**Calculated density, lattice parameter a, formation energy and band gap for crystals of space group P3m1 that contain arsenic**

For 7 crystals of space group P3m1 that contain arsenic, the table gives the density, lattice parameter a, formation energy and band gap as calculated with WC using GPAW.

<table>
<tr><th>crystal</th><th>density (g/cm³)</th><th>a (Å)</th><th>formation energy (eV/atom)</th><th>band gap (eV)</th></tr>
<tr><td>OsPbAsP</td><td>8.831</td><td>3.6670</td><td>0.24</td><td>0.0</td></tr>
<tr><td>IrPbAsP</td><td>8.837</td><td>3.6941</td><td>0.04</td><td>0.0</td></tr>
<tr><td>RhPbAsP</td><td>7.423</td><td>3.6724</td><td>0.00</td><td>0.0</td></tr>
<tr><td>AlGa2Sb2As</td><td>4.993</td><td>4.2410</td><td>-0.17</td><td>0.0</td></tr>
<tr><td>GaIn2As3</td><td>5.497</td><td>4.2067</td><td>-0.22</td><td>0.0</td></tr>
<tr><td>Al3SbAs2</td><td>3.918</td><td>4.1276</td><td>-0.32</td><td>0.7</td></tr>
<tr><td>Al3As2P</td><td>3.279</td><td>3.9679</td><td>-0.50</td><td>1.3</td></tr>
</table>

IrPbAsP has the highest density in the table (8.837 g/cm³). The lowest belongs to Al3As2P (3.279 g/cm³). Where the density is higher, the formation energy is usually higher as well. Compared with OsPbAsP, IrPbAsP has the higher density (8.837 g/cm³ against 8.831 g/cm³) and still the lower formation energy (0.04 eV/atom against 0.24 eV/atom). A mean density of 8.364 g/cm³ holds for the 3 crystals that contain lead, and one of 4.422 g/cm³ for the others.